Listed here are the defect formation energy and density of states near the Fermi level of 11 point defects in crystals that contain tantalum, each value calculated with PBE in ABINIT.

| crystal | crystal structure | defect | defect formation energy (eV) | DOS within 0.4 eV of the Fermi level (states/eV per atom) |
|---|---|---|---|---|
| TaSiC2 | P3m1 | H interstitial, cell of 33 atoms | −0.1 | 0.251 |
| Ta2VOs | Heusler | V-on-Ta antisite, cell of 32 atoms | 0.2 | 0.679 |
| TaNbC2 | R-3m | C vacancy, cell of 27 atoms | 0.3 | 0.365 |
| TaVO4 | Cmmm | V-on-Ta antisite, cell of 24 atoms | 0.9 | 0.465 |
| Ta2Si | antifluorite | Ta vacancy, cell of 23 atoms | 1.0 | 0.639 |
| TiTaSi2 | Immm | Ta vacancy, +1% biaxial strain in the (010) plane, cell of 31 atoms | 1.8 | 0.562 |
| TaW3Si8 | Pmmm | Si vacancy (next to 5 Si, 2 Ta and 3 W), cell of 23 atoms | 2.7 | 0.355 |
| ZrTaSi2 | R-3m | Zr vacancy, cell of 27 atoms | 3.3 | 0.539 |
| TaW2Si6 | Fmmm | Si-on-W antisite, cell of 27 atoms | 3.7 | 0.267 |
| Ta2NbC3 | P-3m1 | Nb vacancy, cell of 23 atoms | 4.2 | 0.283 |
| TaWMo2P4 | Cm | P interstitial, cell of 25 atoms | 4.6 | 0.466 |

The defect formation energy and the density of states near the Fermi level do not appear to be related in any clear way here. No crystal here has a defect formation energy above that of the P interstitial in TaWMo2P4 (4.6 eV) or below that of the H interstitial in TaSiC2 (−0.1 eV). The defects carry no charge, and each energy assumes that atoms are exchanged with the pure elements.